# Calculated volume per atom, bulk modulus and entropy at 298 K of crystals that contain aluminium

The table lists the calculated volume per atom, bulk modulus and entropy at 298 K of 15 crystals that contain aluminium. All values were obtained with PET-OMAD-S in UPET 0.3.1.

```
crystal	volume per atom (Å³)	bulk modulus (GPa)	entropy at 298 K (J/(K·mol of atoms))
Al3GaP4 (P-43m)	20.379	81.8	22.9
AlGaAg2Te4 (I-4)	30.020	46.6	43.2
ScAlPd2 (Heusler)	15.661	132.9	35.5
Al3Ni5 (Cmmm)	11.318	172.3	24.6
AlIn3P4 (P-43m)	24.049	68.8	29.8
SrAl2 (cubic Laves)	22.908	49.2	33.2
AlIn2AsP2 (I-4m2)	24.457	66.3	31.2
TiAl (P-3m1)	16.390	91.0	27.7
AlIn2Sb3 (I-4m2)	32.621	45.8	40.5
AlGa3P4 (P-43m)	20.201	79.5	25.7
AlIn3Sb4 (I-42m)	33.072	43.0	41.7
Al3As2P (I-4m2)	22.038	72.0	26.1
TiAl2B6 (R-3m)	8.437	218.8	11.0
ScAl2In (P4/mmm)	18.528	77.0	29.8
Al2GaN3 (P3m1)	10.790	190.1	12.7
```

Across the table, the bulk modulus mostly decreases as the volume per atom increases. Compared with ScAl2In, Al3GaP4 has a larger volume per atom (20.379 Å³ against 18.528 Å³) but a bulk modulus that is higher (81.8 GPa against 77.0 GPa). This pair runs against the tendency. TiAl2B6 shows the highest bulk modulus in the table, 218.8 GPa. The lowest bulk modulus, 43.0 GPa, belongs to AlIn3Sb4. Averaged over the 5 crystals that contain indium, the bulk modulus is 60.2 GPa. For the remaining crystals it is 113.4 GPa.